Degree of spin polarisation near the Fermi level and density of states near the Fermi level across a set of crystals that contain iron

We calculated the degree of spin polarisation near the Fermi level and density of states near the Fermi level of 19 crystals that contain iron with r2SCAN, running the calculations in VASP. The table gathers the results. The structures used here were relaxed beforehand with PBEsol, another method. One column needs no calculation at all: the mean atomic mass comes straight from the formula.

\begin{tabular}{lrrrr}
\hline
crystal & structure & degree of spin polarisation (\%) & mean atomic mass (u) & DOS within 0.2 eV of the Fermi level (states/eV per atom) \\
\hline
FeCO3 & R-3c & 100 & 23.2 & 0.8 \\
FeCo & I4\_1/amd & 73 & 57.4 & 0.9 \\
Fe2Co & I4/mmm & 72 & 56.9 & 0.9 \\
FeNi2Pd & R3m & 70 & 69.9 & 0.9 \\
Fe4Co3Ni & Cmmm & 69 & 57.4 & 0.8 \\
FeNi & P4/nmm & 66 & 57.3 & 0.8 \\
FeCoNiPt & Pmm2 & 65 & 92.1 & 0.8 \\
AlFe2Co & P4/mmm & 64 & 49.4 & 0.8 \\
Fe6NiPd & P4/mmm & 63 & 62.5 & 0.7 \\
FeCo2 & CdI2 type & 62 & 57.9 & 0.7 \\
Fe2Co3Pd & P3m1 & 62 & 65.8 & 0.7 \\
Fe3PdPt3 & R3 & 60 & 122.7 & 0.7 \\
Fe5Pt & P-3m1 & 56 & 79.1 & 0.6 \\
La2AlFeO6 & P4/mmm & 53 & 45.7 & 0.2 \\
MnFeNi3Pd3 & P-4m2 & 45 & 75.8 & 0.5 \\
Fe2CoIr & Cmmm & 37 & 90.7 & 0.6 \\
MnFeNiPt & P3m1 & 32 & 91.1 & 0.5 \\
Fe2CoNi3Pt2 & Pmm2 & 31 & 92.1 & 0.4 \\
ScFe2BiO6 & R3 & 28 & 46.2 & 0.6 \\
\hline
\end{tabular}

In this table, degree of spin polarisation near the Fermi level and density of states near the Fermi level tend to move in the same direction, with a higher degree of spin polarisation near the Fermi level in most cases pairing with a higher density of states near the Fermi level. The trend breaks for La2AlFeO6 and ScFe2BiO6: La2AlFeO6 has a higher degree of spin polarisation near the Fermi level (53 %, against 28 % for ScFe2BiO6), but the density of states near the Fermi level of La2AlFeO6 is lower, at 0.2 states/eV per atom against 0.6 states/eV per atom. Of all the crystals listed, FeCO3 has the highest degree of spin polarisation near the Fermi level and ScFe2BiO6 the lowest degree of spin polarisation near the Fermi level, with 100 % and 28 %.